Calculated formation energy, elastic constant C33 and bulk modulus of crystals of two elements

The table lists the formation energy, elastic constant C33 and bulk modulus of 8 crystals of two elements. All values were calculated with r2SCAN+D3(BJ) in VASP 6.6.1.

| crystal | structure | formation energy (eV/atom) | C33 (GPa) | bulk modulus (GPa) |
|---|---|---|---|---|
| WS2 | R3m | -0.9801 | 51.0 | 62.85 |
| HgF | I4/mmm | -1.3495 | 218.2 | 55.48 |
| HgI | I4/mmm | -0.4788 | 111.0 | 19.80 |
| PI3 | P6_3 | -0.3331 | 11.9 | 8.10 |
| PBr3 | P6_3 | -0.6017 | 9.5 | 7.51 |
| PCl3 | P6_3 | -0.8414 | 8.7 | 7.36 |
| CS2 | rutile | 0.1925 | 8.9 | 5.79 |
| Se2C | rutile | 0.6798 | 8.0 | 5.46 |

In most cases, a higher bulk modulus goes with a higher elastic constant C33. WS2 does not fit the pattern when set beside HgF. Its bulk modulus is higher (62.85 GPa against 55.48 GPa). Its elastic constant C33 is lower (51.0 GPa against 218.2 GPa).